Below are 10 point defects in crystals that contain tungsten with their gap between filled and empty levels and maximum shift of a host atom, as calculated in VASP 6.6.1 with r2SCAN+rVV10.

```
crystal     crystal structure                                             defect  gap between filled and empty levels (eV)  max. shift of a host atom (Å)
WMo3Se8                  Pmm2  Se-on-Mo antisite (site 1 of 3), cell of 24 atoms                                     0.000                           0.17
W4TeSe7                  P3m1          W vacancy (site 1 of 4), cell of 35 atoms                                     0.000                           0.20
WMoTe2Se2                P3m1  W-on-Se antisite (next to 3 Mo), cell of 24 atoms                                     0.000                           0.16
WTeS                    P-6m2   W-on-Te antisite (site 2 of 2), cell of 36 atoms                                     0.000                           0.17
WTe2                 P6_3/mmc                   W interstitial, cell of 25 atoms                                     0.000                           1.53
WMoSe4                   C2/m   W-on-Se antisite (site 4 of 4), cell of 24 atoms                                     0.000                           0.14
WSeS                    P-6m2                  W-on-S antisite, cell of 24 atoms                                     0.049                           0.08
W3MoS8                   Pmm2   Mo-on-S antisite (site 2 of 4), cell of 24 atoms                                     0.225                           0.06
W2Te2SeS                 P3m1                 S-on-Se antisite, cell of 24 atoms                                     0.570                           0.03
WMo3Te6Se2                 Pm   W-on-Mo antisite (site 2 of 3), cell of 24 atoms                                     0.868                           0.01
```

On the whole, the maximum shift of a host atom and the gap between filled and empty levels move in opposite directions: a larger maximum shift of a host atom tends to come with a smaller gap between filled and empty levels. The largest maximum shift of a host atom in the table belongs to the W interstitial in WTe2 (1.53 Å), the smallest maximum shift of a host atom to the W-on-Mo antisite in WMo3Te6Se2 (0.01 Å). Crystals that contain selenium (7 of them) have a mean maximum shift of a host atom of 0.11 Å, compared with 0.59 Å for the others.